### Results for films that contain arsenic: band gap, surface energy, electron affinity and ionisation energy

For 8 films that contain arsenic I calculated the band gap, surface energy, electron affinity and ionisation energy with r2SCAN, using GPAW, and the following table sets out the results.

| crystal | crystal structure | film | band gap (eV) | surface energy (J/m²) | electron affinity (eV) | ionisation energy (eV) |
|---|---|---|---|---|---|---|
| Al2SbAs(11-20) | R3m | 4.2 Å | 2.04 | 0.555 | 3.6 | 5.67 |
| Al4AsP3(010) | Cm | 9.8 Å | 1.32 | 0.984 | 4.5 | 5.86 |
| AlIn2SbAs2(010) | Imm2 | 4.3 Å | 1.30 | 0.495 | 3.6 | 4.92 |
| Al2InSb2As(010) | Cm | 8.7 Å | 1.20 | 0.580 | 3.9 | 5.13 |
| AlGa4As5(100) | Imm2 | 6.0 Å | 0.58 | 0.801 | 4.8 | 5.37 |
| IrAs2(010) | P2_1/c | 6.1 Å | 0.56 | 1.368 | 4.6 | 5.15 |
| CuSiAsS(11-20) | R3m | 9.4 Å | 0.45 | 0.636 | 4.8 | 5.26 |
| CdSn2As2(11-20) | R-3m | 6.1 Å | 0.23 | 0.579 | 4.1 | 4.32 |

The mean electron affinity is 3.7 eV for the 3 crystals that contain antimony and 4.6 eV for all others. Broadly, I see electron affinity and surface energy rising and falling together here, in the sense that a larger electron affinity tends to come with a higher surface energy. I would point to CuSiAsS(11-20) and Al4AsP3(010) as a case that goes against this. Although CuSiAsS(11-20) has the larger electron affinity (4.8 eV, compared with 4.5 eV), its surface energy (0.636 J/m²) is lower than that of Al4AsP3(010) (0.984 J/m²).